# Computed extinction coefficient at 193 nm, band gap and volume per atom of crystals of three elements

Calculated values (LAK, VASP) of the extinction coefficient at 193 nm, band gap and volume per atom are listed for 8 crystals of three elements.

| crystal | structure | extinction coefficient at 193 nm | band gap (eV) | volume per atom (Å³) |
|---|---|---|---|---|
| CdGeP2 | I-42d | 2.4 | 1.41 | 23.54 |
| CuInS2 | P-4m2 | 1.7 | 0.49 | 22.21 |
| Al8Pt7Ru | Pm-3m | 1.6 | 0.00 | 14.44 |
| YCuS2 | P-4m2 | 1.4 | 1.76 | 24.20 |
| Al8Pt5Ru3 | Pm-3m | 1.4 | 0.00 | 14.04 |
| Li2GaRh | F-43m | 1.0 | 0.00 | 13.70 |
| SrTiO3 | cubic perovskite | 0.8 | 2.40 | 12.26 |
| ZnGeO3 | R3c | 0.5 | 2.53 | 9.71 |

Of all entries, CdGeP2 has the highest extinction coefficient at 193 nm and ZnGeO3 the lowest: 2.4 and 0.5. In most cases, the crystal with the larger volume per atom also has the higher extinction coefficient at 193 nm. This does not hold for YCuS2 and CuInS2. The volume per atom of YCuS2, 24.20 Å³, exceeds the 22.21 Å³ of CuInS2, but the extinction coefficient at 193 nm of YCuS2 is lower: 1.4 against 1.7.